**Band gaps of crystals of space group P2**

The 16 crystals of space group P2 in the table are listed with their band gaps. These were obtained from calculations with r2SCAN in VASP 6.6.1. The geometries come from an earlier relaxation with PBE. The column of mean atomic mass is derived from the formula and is not a result of the calculations.

| crystal | band gap (eV) | mean atomic mass (u) |
|---|---|---|
| Lu2TaNbO8 | 4.212 | 62.65 |
| HfSn3O8 | 2.577 | 55.22 |
| TaVMoSi6 | 0.000 | 55.15 |
| LaTa2AlO8 | 4.034 | 54.65 |
| ZrHf2SiO8 | 4.203 | 50.36 |
| Hf3SiGe2O12 | 4.845 | 50.04 |
| Y2TaNbO8 | 3.985 | 48.30 |
| HfSiSnO6 | 3.917 | 46.81 |
| ZrHfTiNbO8 | 0.000 | 44.87 |
| ZrHfTiGeO8 | 3.495 | 43.18 |
| HfTiVMoO8 | 0.000 | 41.77 |
| ZrHfSi2O8 | 4.230 | 37.82 |
| HfTi3O8 | 3.042 | 37.51 |
| SnSiO4 | 3.200 | 35.13 |
| Zr2TiSi3O12 | 4.652 | 28.14 |
| SiGeCO6 | 4.845 | 23.19 |

Lu2TaNbO8 and ZrHfSi2O8 have nearly the same band gap (4.212 eV and 4.230 eV) but clearly different values of mean atomic mass (62.65 u and 37.82 u). The mean atomic mass does not follow the band gap in any evident way in this table.